### Table of mean nearest-neighbour distance, formation energy, density and bulk modulus: crystals of three elements

The table lists mean nearest-neighbour distance, formation energy, density and bulk modulus for 10 crystals of three elements. All values were calculated with MACE-MPA-0 in MACE 0.3.16.

```
crystal	structure	mean nearest-neighbour distance (Å)	formation energy (eV/atom)	density (g/cm³)	bulk modulus (GPa)
In2SeS	P4/nmm	2.83	-0.41	5.76	26.0
Mg3PbS4	Pm-3m	2.74	-1.04	4.10	58.3
MgZnSe2	R-3m	2.70	-0.82	5.13	67.0
Mn3MoGe4	R3	2.45	-0.16	8.06	103.4
Sc2Al3Pd3	P-4m2	2.81	-0.72	6.13	114.5
Ni4SiGe3	Cm	2.40	-0.31	7.50	135.6
MnFe2Ni	P3m1	2.45	0.06	8.46	141.5
TaCo2Mo	Cmmm	2.66	-0.03	12.03	231.8
NbW2Si6	C222	2.56	-0.39	8.44	285.4
TaNb3C4	P-6m2	2.12	-0.43	8.01	307.0
```

307.0 GPa for TaNb3C4 is the highest bulk modulus listed. The lowest is 26.0 GPa, for In2SeS. Sorting by density brings out a trend. A higher density generally means a higher bulk modulus. MnFe2Ni and TaNb3C4 go against this. MnFe2Ni has the higher density (8.46 g/cm³ against 8.01 g/cm³), yet its bulk modulus is lower: 141.5 GPa against 307.0 GPa. The density of Mn3MoGe4 (8.06 g/cm³) hardly differs from that of TaNb3C4 (8.01 g/cm³). Their bulk modulus, at 103.4 GPa and 307.0 GPa, differs a good deal.